**A computational survey of density and volume per atom in crystals that contain hafnium**

Using VASP at the PBE+D3(BJ) level, I obtained the density and volume per atom for 13 crystals that contain hafnium, as tabulated below. I list the mean atomic mass for reference. It follows from the chemical formula rather than from the calculations.

| crystal | density (g/cm³) | volume per atom (Å³) | mean atomic mass (u) |
|---|---|---|---|
| HfPt2Te6 (C2/m) | 9.3 | 26.36 | 148.2 |
| HfVPtTe6 (P3m1) | 8.4 | 26.02 | 132.2 |
| Hf3V2Te10 (P-3m1) | 8.0 | 26.49 | 127.6 |
| Zr2HfSnTe8 (P2/m) | 7.0 | 29.83 | 125.0 |
| Hf3Te2Se4 (P-3m1) | 8.0 | 25.58 | 123.0 |
| Hf2Te2SeS (P3m1) | 7.7 | 25.85 | 120.5 |
| HfPt2TeSe3S2 (Cm) | 8.4 | 21.90 | 110.8 |
| ZrHfPt2Se8 (C2/m) | 8.0 | 22.29 | 107.6 |
| HfPtSe2S2 (P3m1) | 7.5 | 21.92 | 99.3 |
| ZrHfP2I2 (Pm) | 6.2 | 26.20 | 97.6 |
| HfSeS (P3m1) | 7.0 | 22.86 | 96.5 |
| ZrHf3Se5S3 (P3m1) | 6.7 | 23.22 | 93.1 |
| ZrHfTeO3 (Pmm2) | 7.0 | 17.63 | 74.2 |

I find the largest volume per atom for Zr2HfSnTe8 and the smallest for ZrHfTeO3, at 29.83 Å³ and 17.63 Å³ respectively. Crystals with a larger volume per atom tend to have a higher mean atomic mass as well. Compare ZrHf3Se5S3 and HfPt2TeSe3S2. The volume per atom of ZrHf3Se5S3 is larger (23.22 Å³ against 21.90 Å³), but its mean atomic mass is lower (93.1 u against 110.8 u), contrary to the tendency. Likewise, the volume per atom of ZrHfP2I2 (26.20 Å³) is larger than that of Hf3Te2Se4 (25.58 Å³), while the mean atomic mass of ZrHfP2I2 (97.6 u) is lower than that of Hf3Te2Se4 (123.0 u). A nearly identical volume per atom (26.49 Å³ for Hf3V2Te10, 26.20 Å³ for ZrHfP2I2) does not imply a similar mean atomic mass: the values are 127.6 u and 97.6 u.